## Films with (0001) faces: ionisation energy and electron affinity

This table holds 12 films with (0001) faces. The ionisation energy and electron affinity shown for each were calculated with PBE in VASP 6.6.1. Before these calculations, I relaxed the crystal structures with a different method, PBEsol.

| crystal | crystal structure | film | ionisation energy (eV) | electron affinity (eV) |
|---|---|---|---|---|
| CdSnO3(0001) | R-3 | 10.0 Å | 6.40 | 4.67 |
| In2S3(0001) | R-3c | 11.7 Å | 6.76 | 5.84 |
| NaMo3Se3(0001) | P6_3/m | 8.9 Å | 4.46 | 4.43 |
| Si3N4(0001) | P6_3/m | 7.3 Å | 5.77 | 3.85 |
| Sn3N4(0001) | P6_3/m | 6.9 Å | 5.19 | 4.97 |
| Ge3N4(0001) | P6_3/m | 4.6 Å | 6.08 | 5.61 |
| In2O3(0001) | P3_121 | 4.9 Å | 6.69 | 5.55 |
| Sn(0001) | P6_3/mmc | 15.1 Å, H-capped | 4.42 | 4.40 |
| Mg3P2(0001) | P-3m1 | 13.0 Å | 3.86 | 2.13 |
| SiO2(0001) | P3_221 | 7.3 Å | 8.48 | 4.84 |
| Rh2O3(0001) | R-3c | 4.6 Å | 4.83 | 4.81 |
| Y2O3(0001) | R-3c | 14.9 Å | 3.43 | 1.18 |

No crystal in the table has an electron affinity above that of In2S3(0001) (5.84 eV) or below that of Y2O3(0001) (1.18 eV). A higher ionisation energy tends to come with a larger electron affinity here, although the pattern is not strict.

Among the exceptions I count CdSnO3(0001) and Sn3N4(0001). Here the crystal with the higher ionisation energy, CdSnO3(0001) (6.40 eV against 5.19 eV), has the smaller electron affinity (4.67 eV against 4.97 eV). SiO2(0001) and Ge3N4(0001) likewise go against the trend. I get 8.48 eV and 6.08 eV for the ionisation energy of SiO2(0001) and Ge3N4(0001), so SiO2(0001) has the higher ionisation energy. Its electron affinity, however, is smaller: 4.84 eV for SiO2(0001) and 5.61 eV for Ge3N4(0001).